The minimum direct gaps given here for 16 crystals of space group P2_1/m were obtained by calculation, using rVV10 as implemented in VASP. Unlike the other columns, the mean atomic mass was not calculated but taken from the formula of each crystal.

| crystal | minimum direct gap (eV) | mean atomic mass (u) |
|---|---|---|
| SiH9C3Cl | 5.6 | 8 |
| GeH9C3Cl | 5.1 | 11 |
| SnH9C3Cl | 4.3 | 14 |
| GeH9C3I | 3.8 | 17 |
| PbH9C3Cl | 3.4 | 21 |
| SnH9C3I | 3.6 | 21 |
| PbH9C3I | 2.8 | 27 |
| CrMoO6 | 1.6 | 30 |
| TiS3 | 0.3 | 36 |
| ZnGeO2 | 1.6 | 43 |
| ZrS3 | 1.3 | 47 |
| WMoO6 | 2.2 | 47 |
| ZnSnO2 | 1.3 | 54 |
| PbSeO3 | 2.7 | 67 |
| SnSeS | 0.7 | 77 |
| WMoTeS3 | 1.1 | 84 |

- SiH9C3Cl has the largest minimum direct gap in this set, 5.6 eV, while TiS3 has the smallest, 0.3 eV.
- Crystals with a higher mean atomic mass mostly have a smaller minimum direct gap, though not in every case.
- Not every pair follows the trend. PbSeO3, whose mean atomic mass is higher than that of TiS3 (67 u versus 36 u), has a minimum direct gap of 2.7 eV, which is larger than the 0.3 eV found for TiS3.
- The minimum direct gap decreases step by step along SiH9C3Cl 5.6 eV, GeH9C3Cl 5.1 eV, SnH9C3Cl 4.3 eV, PbH9C3Cl 3.4 eV, where one element is exchanged for the one below it in the same group.
- For the 4 crystals in the table that contain chlorine, the minimum direct gap averages 4.6 eV, while the remaining crystals average 1.9 eV.